## Calculated work function, mean nearest-neighbour distance and density of states near the Fermi level of films that contain tungsten

The table below lists the calculated work function, mean nearest-neighbour distance and density of states near the Fermi level of 9 films that contain tungsten. All values were obtained with PBEsol in CP2K.

\begin{tabular}{lrrrrr}
\hline
crystal & crystal structure & film & work function (eV) & mean nearest-neighbour distance (Å) & DOS within 0.2 eV of the Fermi level (states/eV per atom) \\
\hline
WB2(10-10) & P6\_3/mmc & 7.6 Å & 4.6 & 1.891 & 0.288 \\
Ta2WN3(11-20) & – & 9 Å, W at the surface & 4.8 & 2.128 & 0.442 \\
V2WB3(001) & – & 9 Å, W at the surface & 4.5 & 1.994 & 0.540 \\
W2Mo3Si10(100) & – & 8 Å, W at the surface & 5.2 & 2.554 & 0.554 \\
RuWO4(100) & Cmmm & 10.2 Å & 5.6 & 1.913 & 0.623 \\
CoWP(001) & Pnma & 10.0 Å & 4.4 & 2.243 & 0.644 \\
TaW(010) & Cmme & 11.5 Å & 5.1 & 2.725 & 0.778 \\
Re2W5(110) & C2/m & 4.3 Å & 4.7 & 2.485 & 0.985 \\
V3W2(110) & – & 11 Å, W at the surface & 5.2 & 2.562 & 1.010 \\
\hline
\end{tabular}

Of all entries, WB2(10-10) shows the smallest mean nearest-neighbour distance, 1.891 Å, and TaW(010) the largest, 2.725 Å. There is a general tendency for the density of states near the Fermi level to be higher in crystals whose mean nearest-neighbour distance is larger. Against this trend, Ta2WN3(11-20) has a larger mean nearest-neighbour distance than RuWO4(100) (2.128 Å versus 1.913 Å), and still the density of states near the Fermi level of Ta2WN3(11-20) is lower: 0.442 states/eV per atom against 0.623 states/eV per atom. A similar mean nearest-neighbour distance does not imply a similar density of states near the Fermi level here. For WB2(10-10) the mean nearest-neighbour distance is 1.891 Å and the density of states near the Fermi level 0.288 states/eV per atom, for RuWO4(100) the mean nearest-neighbour distance is 1.913 Å and the density of states near the Fermi level 0.623 states/eV per atom.